Calculated distance to the site's neighbours, density of states near the Fermi level and change in volume per atom of point defects in crystals that contain gold

The table below lists the distance to the site's neighbours, density of states near the Fermi level and change in volume per atom of 11 point defects in crystals that contain gold, all calculated with PBEsol in GPAW 26.7.0.

```
crystal   crystal structure                      defect  mean distance to neighbours (Å)  DOS within 0.4 eV of the Fermi level (states/eV per atom)  change in volume (%)
InAuTe2                 R3m                    14.3% Si                            2.762                                                      0.237                 -1.12
AgAu                WC type                    12.5% Cd                            2.893                                                      0.271                  0.58
AgAu2Pd                P2/m                      25% Mg                            2.844                                                      0.276                 -0.80
CuAu                 P4/mmm                      25% Ag                            2.778                                                      0.286                  4.89
Li2GaAu               F-43m                    12.5% Pb                            2.827                                                      0.302                  2.81
Au                      bcc  Ta-doped, cell of 32 atoms                            2.804                                                      0.304                 -0.16
CuAu2Sn3               R-3c                      25% In                            2.911                                                      0.389                  4.38
AuSb2                  Pa-3                    12.5% Sn                            2.786                                                      0.402                 -0.52
ZrAu2                I4/mmm  Cu-doped, cell of 27 atoms                            2.860                                                      0.504                 -0.81
Ta3Au                 Pm-3n                      25% Zn                            2.794                                                      0.841                 -0.67
Ti3Au                 Pm-3n  Pt-doped, cell of 32 atoms                            2.788                                                      1.100                 -0.42
```

Pt-doped Ti3Au has the highest density of states near the Fermi level in the table, 1.100 states/eV per atom, and InAuTe2 with 14.3% Si the lowest density of states near the Fermi level, 0.237 states/eV per atom. The density of states near the Fermi level and the change in volume per atom show no clear relation to each other here. Li2GaAu with 12.5% Pb and Ta-doped Au have almost the same density of states near the Fermi level, 0.302 states/eV per atom and 0.304 states/eV per atom, yet their change in volume per atom differs clearly: 2.81 % against -0.16 %.